Calculations with LDA in VASP gave the density, lattice parameter c and lattice parameter b shown below for 7 crystals of space group Pmma that contain platinum. The mean atomic mass is not a calculated result. It follows from the chemical formula.

```
crystal  density (g/cm³)  mean atomic mass (u)  c (Å)  b (Å)
PtMo                16.4                 145.5  4.895   2.71
PtW                 21.2                 189.5  4.910   2.72
TiPt                13.6                 121.5  4.792   2.72
PtSi                13.1                 111.6  4.237   2.83
ZrPtSi2              9.0                  85.6  4.762   3.64
ZrPtGe2             10.7                 107.9  4.811   3.71
TiPtSi2              9.0                  74.8  4.228   3.76
```

Of all entries, PtW has the largest lattice parameter c (4.910 Å). The smallest belongs to TiPtSi2 (4.228 Å). Crystals with a larger lattice parameter c mostly have a higher mean atomic mass as well. The tendency does not hold for ZrPtSi2 and PtSi. Although ZrPtSi2 has the larger lattice parameter c, 4.762 Å against 4.237 Å, its mean atomic mass of 85.6 u is lower than the 111.6 u of PtSi. The 3 crystals that contain silicon have a mean lattice parameter c of 4.409 Å. The others average 4.852 Å.